# Calculated density and volume per atom for crystals of three elements

Here we have 10 crystals of three elements, and for each one the table lists the density and volume per atom, which we calculated with SevenNet-l3i5 in SevenNet.

| crystal | density (g/cm³) | volume per atom (Å³) |
|---|---|---|
| HfMoSi (Pnma) | 10.1 | 16.656 |
| CoAgMo6 (Pm-3) | 10.0 | 15.374 |
| VGaGe (Fdd2) | 7.3 | 14.725 |
| ZrMo2Si2 (I4/mmm) | 6.8 | 16.687 |
| MoSnO4 (Cmmm) | 6.3 | 12.330 |
| MnCoN2 (R3m) | 6.1 | 9.672 |
| MgZn2O3 (Imm2) | 4.6 | 12.348 |
| KZn2Ga2 (P4/nmm) | 4.5 | 22.600 |
| Zn2PI (R3m) | 4.5 | 26.380 |
| TiSiO4 (P2_1/c) | 4.2 | 9.272 |

The density spans from 4.2 g/cm³ for TiSiO4 up to 10.1 g/cm³ for HfMoSi. For density and volume per atom, there's no clear pattern across the table.

So the density follows from two numbers, the mean atomic mass and the volume per atom. Divide the first by the second, in u and Å³, and multiply by 1.6605 to get g/cm³. For the density, the 4 crystals that contain molybdenum give a mean of 8.3 g/cm³, and all the others a mean of 5.2 g/cm³.